### Density and band gap of crystals of two elements

The table lists density and band gap for 11 crystals of two elements. All values were calculated with PBE0 in VASP.

```json
[
  {"crystal": "KCl (rock salt)", "density (g/cm³)": 1.9, "band gap (eV)": 7.2},
  {"crystal": "RbBr (zinc blende)", "density (g/cm³)": 2.4, "band gap (eV)": 5.9},
  {"crystal": "CsI (P6_3/mmc)", "density (g/cm³)": 2.9, "band gap (eV)": 5.4},
  {"crystal": "SiS2 (Ibam)", "density (g/cm³)": 2.1, "band gap (eV)": 4.7},
  {"crystal": "Na2S (antifluorite)", "density (g/cm³)": 1.9, "band gap (eV)": 4.2},
  {"crystal": "K2S (antifluorite)", "density (g/cm³)": 1.8, "band gap (eV)": 4.0},
  {"crystal": "NaI (CsCl type)", "density (g/cm³)": 3.8, "band gap (eV)": 3.9},
  {"crystal": "CdSe (NiAs type)", "density (g/cm³)": 6.8, "band gap (eV)": 1.4},
  {"crystal": "EuS (rock salt)", "density (g/cm³)": 5.8, "band gap (eV)": 1.2},
  {"crystal": "InPd (CsCl type)", "density (g/cm³)": 10.5, "band gap (eV)": 0.0},
  {"crystal": "CuAu (P4/mmm)", "density (g/cm³)": 14.6, "band gap (eV)": 0.0}
]
```

- Where the band gap is larger, the density is mostly lower.
- Compare RbBr with K2S. The band gap is 5.9 eV for RbBr and 4.0 eV for K2S. The density is 2.4 g/cm³ for RbBr and 1.8 g/cm³ for K2S, so RbBr has the higher density despite its larger band gap.
- The same happens for CsI and Na2S. Of the two, CsI has the larger band gap (5.4 eV vs. 4.2 eV). Its density is still higher (2.9 g/cm³ vs. 1.9 g/cm³).
- Of all crystals listed, CuAu has the highest density (14.6 g/cm³) and K2S the lowest (1.8 g/cm³).